### Data on electron affinity and band gap for films with (001) faces

Using VASP 6.6.1 at the HSE06 level, we calculated the electron affinity and band gap of 9 films with (001) faces. The table summarizes the results. The structures used here were obtained from an earlier relaxation with PBE.

| crystal | crystal structure | film | electron affinity (eV) | band gap (eV) |
|---|---|---|---|---|
| SnO2(001) | rutile | 4.9 Å | 5.58 | 1.83 |
| Ge(001) | P4_32_12 | 8.9 Å, H-capped | 3.55 | 1.89 |
| Si(001) | diamond | 6.8 Å, H-capped | 3.34 | 2.44 |
| NaBiO2(001) | C2/c | 4.8 Å | 2.10 | 3.48 |
| NaLuO2(001) | I4_1/amd | 5.0 Å | 1.51 | 4.09 |
| MgO(001) | rock salt | 17.0 Å | 1.41 | 4.98 |
| HfO2(001) | I4_1/amd | 5.3 Å | 1.78 | 5.11 |
| PbF2(001) | Pnma | 11.5 Å | 1.80 | 5.67 |
| RbBH4(001) | F-43m | 7.0 Å | 0.83 | 6.69 |

The band gap spans from 1.83 eV for SnO2(001) to 6.69 eV for RbBH4(001). A larger band gap mostly goes with a smaller electron affinity. The trend does not hold for PbF2(001) and NaLuO2(001). Although the band gap of PbF2(001) is larger (5.67 eV versus 4.09 eV), its electron affinity, 1.80 eV, is larger than that of NaLuO2(001), 1.51 eV.